### Table of electron affinity and surface energy for films that contain indium

For 14 films that contain indium, I computed the electron affinity and surface energy with Quantum ESPRESSO at the PBEsol level, and the results are collected in the following table.

| crystal | crystal structure | film | electron affinity (eV) | surface energy (J/m²) |
|---|---|---|---|---|
| Al3In2As5(11-20) | R3m | 8.3 Å | 4.13 | 0.642 |
| AlInO3(10-10) | P6_3/mmc | 11.3 Å | 4.28 | 1.092 |
| AlGa2InSb4(11-20) | P3m1 | 6.6 Å | 4.50 | 0.480 |
| In5SbAs4(100) | I-4m2 | 8.8 Å | 4.06 | 0.504 |
| AlInSbP(11-20) | P3m1 | 8.5 Å | 3.84 | 0.535 |
| In2S3(0001) | R-3c | 5.9 Å | 4.60 | 0.342 |
| GaIn2P3(010) | Imm2 | 18.2 Å | 4.07 | 0.730 |
| InSb(110) | zinc blende | 9.2 Å | 3.87 | 0.432 |
| Sc4InN5(010) | Immm | 6.8 Å | 3.21 | 1.223 |
| ScInO3(100) | C2/m | 23.0 Å | 4.09 | 1.010 |
| Ga2InAs2P(11-20) | P3m1 | 8.1 Å | 4.01 | 0.584 |
| InAuSe2(11-20) | R3m | 4.3 Å | 3.85 | 0.111 |
| InAs(110) | zinc blende | 17.2 Å | 4.45 | 0.551 |
| Ga2InAsP2(010) | Cm | 4.0 Å | 3.71 | 0.592 |

Among these crystals, the surface energy reaches its maximum of 1.223 J/m² for Sc4InN5(010) and its minimum of 0.111 J/m² for InAuSe2(11-20). I find no clear connection between the electron affinity and the surface energy of these crystals. The electron affinity does not separate In5SbAs4(100) and ScInO3(100) (4.06 eV against 4.09 eV), but the surface energy does, at 0.504 J/m² and 1.010 J/m².